# Table of defect formation energy and outward shift of the neighbours for point defects in crystals that contain antimony

Calculations with r2SCAN in GPAW 26.7.0 give the defect formation energy and outward shift of the neighbours of the 11 point defects in crystals that contain antimony shown in the table.

```
crystal        crystal structure                                                       defect  defect formation energy (eV)  mean outward shift of neighbours (Å)
Al3SbAsP                    P3m1                                 As vacancy, cell of 23 atoms                           4.4                                -0.149
AlGa2Sb2As                  P3m1         Sb vacancy (next to 3 Al and 1 Ga), cell of 23 atoms                           3.5                                -0.176
AlGa2Sb3                      Pm                   Sb vacancy (site 4 of 6), cell of 23 atoms                           3.2                                -0.180
NaSbTe2                     R-3m                          Te-on-Na antisite, cell of 28 atoms                           2.5                                -0.045
NbFeSb              half-Heusler                          Sb-on-Nb antisite, cell of 24 atoms                           1.9                                 0.021
Al3GaSbAs3                   R3m                          As-on-Ga antisite, cell of 32 atoms                           1.9                                 0.122
B12BiSb2As3P6                 Pm                    B vacancy (site 7 of 9), cell of 23 atoms                           0.9                                -0.025
LuScNi2Sb2                   R3m   Ni vacancy (next to 3 Lu, 4 Sb and 1 Sc), cell of 23 atoms                           0.8                                -0.037
AlIn2SbP2                  P-3m1                                 In vacancy, cell of 23 atoms                           0.6                                 0.136
GeSb2Te2Se2                    –                   Sb-on-Ge antisite, sheet, cell of 28 atoms                           0.4                                 0.128
Al2GaSbAs2                  P3m1  Ga-on-Al antisite (next to 1 As and 3 Sb), cell of 24 atoms                           0.1                                -0.005
```

Crystals with a higher defect formation energy generally have a smaller outward shift of the neighbours. The Sb-on-Nb antisite in NbFeSb departs from this: its defect formation energy is higher than that of the Ni vacancy in LuScNi2Sb2 (1.9 eV against 0.8 eV), yet its outward shift of the neighbours is larger (0.021 Å against -0.037 Å). A second deviation occurs between the As vacancy in Al3SbAsP and the Sb vacancy in AlGa2Sb3, where the higher defect formation energy belongs to the As vacancy in Al3SbAsP (4.4 eV against 3.2 eV) but the outward shift of the neighbours of the As vacancy in Al3SbAsP, -0.149 Å, is larger than that of the Sb vacancy in AlGa2Sb3, -0.180 Å.

All defects are neutral. Their energies are given for atoms exchanged with the pure elements.